## Calculated Poisson's ratio and elastic constant C33 for crystals of space group I-42d

Here you will find 12 crystals of space group I-42d, each with its Poisson's ratio and elastic constant C33 as calculated in the unnamed plane-wave code at the PBE level.

| crystal | Poisson's ratio | C33 (GPa) |
|---|---|---|
| InAgS2 | 0.361 | 64.35 |
| AgInTe2 | 0.337 | 47.41 |
| InCuSe2 | 0.321 | 71.27 |
| Hf2GeN4 | 0.297 | 257.66 |
| CdSnP2 | 0.283 | 81.12 |
| GeSn2N4 | 0.250 | 140.48 |
| SnSe2 | 0.247 | 21.24 |
| ZnGeAs2 | 0.241 | 92.88 |
| ZnSiAs2 | 0.238 | 103.90 |
| ZnSiP2 | 0.236 | 133.06 |
| SiSe2 | 0.203 | 35.48 |
| HfSe2 | 0.194 | 17.85 |

InAgS2 has the highest Poisson's ratio in the table, at 0.361, and HfSe2 the lowest, at 0.194. The Poisson's ratio does not follow the elastic constant C33 in any clear way here. For the 3 crystals that contain indium, the mean Poisson's ratio is 0.340, while the other crystals average 0.243.